The table below lists the volume per atom and density of 7 crystals that contain chlorine, calculated with PBEsol in GPAW 26.7.0. Unlike the other columns, the mean atomic mass followed directly from the formula.

| crystal | volume per atom (Å³) | density (g/cm³) | mean atomic mass (u) |
|---|---|---|---|
| TlCl (CsCl type) | 26.6 | 7.480 | 120 |
| CsPbCl3 (cubic perovskite) | 35.2 | 4.210 | 89 |
| Cs2InAgCl6 (Fm-3m) | 27.9 | 4.169 | 70 |
| NaCl (CsCl type) | 20.6 | 2.359 | 29 |
| CaCl2 (rutile) | 27.9 | 2.203 | 37 |
| LiCl (rock salt) | 16.2 | 2.166 | 21 |
| AlCl (rock salt) | 25.9 | 2.004 | 31 |

As a tendency, a higher mean atomic mass went with a larger volume per atom in this table. TlCl and Cs2InAgCl6 went against the tendency. The mean atomic mass was higher for TlCl (120 u) than for Cs2InAgCl6 (70 u), while the volume per atom of TlCl (26.6 Å³) was smaller than that of Cs2InAgCl6 (27.9 Å³). The volume per atom ranged from 16.2 Å³ for LiCl to 35.2 Å³ for CsPbCl3.